The table below lists the lattice parameter a and formation energy of 20 crystals of the Cu3Au type, as calculated with PET-OMAD-S in UPET 0.3.1.

```
crystal  a (Å)  formation energy (eV/atom)
TiPt3     3.90                     -0.8817
LaHg3     4.68                     -0.4456
MgAu3     4.06                     -0.3972
HfAl3     4.06                     -0.3733
Nb3Ge     4.06                     -0.2211
NbZn3     3.88                     -0.1828
Nb3Ga     4.07                     -0.1468
NaIn3     4.62                     -0.1059
TaZn3     3.87                     -0.1044
VZn3      3.76                     -0.0710
Ta3Rh     4.06                     -0.0682
CuPd3     3.81                     -0.0520
Rh3Ru     3.77                      0.0467
Pt3Ir     3.89                      0.0633
AuHg3     4.34                      0.0702
Ti3Nb     4.08                      0.0928
V3Cu      3.69                      0.1138
Nb3Pb     4.21                      0.1512
MgNb3     4.16                      0.2604
AgMo3     3.95                      0.4241
```

At 0.4241 eV/atom, the formation energy of AgMo3 is the highest in this set. That of TiPt3, at -0.8817 eV/atom, is the lowest. Comparing formation energy with lattice parameter a across the table does not reveal a consistent trend. No monotonic trend in formation energy is seen down the group in the series VZn3 -0.0710 eV/atom, NbZn3 -0.1828 eV/atom, TaZn3 -0.1044 eV/atom.